Table of calculated minimum direct gap, electron affinity and mean nearest-neighbour distance: films with (11-20) faces

The table lists the minimum direct gap, electron affinity and mean nearest-neighbour distance of 9 films with (11-20) faces, calculated with PBE in GPAW 26.7.0.

| crystal | crystal structure | film | minimum direct gap (eV) | electron affinity (eV) | mean nearest-neighbour distance (Å) |
|---|---|---|---|---|---|
| CdSnTe3(11-20) | R3m | 6.5 Å | 0.27 | 4.79 | 2.80 |
| Ba2AgAuBi2(11-20) | P-6m2 | 10.0 Å | 0.34 | 3.21 | 3.02 |
| ZnGeSeC(11-20) | R3m | 5.3 Å | 0.49 | 4.33 | 2.00 |
| Y2Se2S(11-20) | P-6m2 | 4.4 Å | 0.95 | 3.96 | 2.68 |
| GaAs(11-20) | wurtzite | 6.1 Å | 1.36 | 4.40 | 2.48 |
| AlGa2AsP2(11-20) | P3m1 | 7.8 Å | 1.55 | 4.11 | 2.39 |
| ZnHgTeSe(11-20) | R3m | 4.4 Å | 1.75 | 3.73 | 2.53 |
| CsKBr2(11-20) | R-3m | 7.5 Å | 3.53 | 1.70 | 3.38 |
| BaCaF4(11-20) | R-3m | 6.3 Å | 5.24 | 0.99 | 2.39 |

In general, the electron affinity falls as the minimum direct gap rises, although not in every case. The tendency does not hold between GaAs(11-20) and Ba2AgAuBi2(11-20): the minimum direct gap is 1.36 eV for GaAs(11-20) and 0.34 eV for Ba2AgAuBi2(11-20), but the electron affinity is 4.40 eV for GaAs(11-20) and 3.21 eV for Ba2AgAuBi2(11-20), so GaAs(11-20) has the larger electron affinity. Of all entries, BaCaF4(11-20) reaches the largest minimum direct gap (5.24 eV), while CdSnTe3(11-20) shows the smallest (0.27 eV).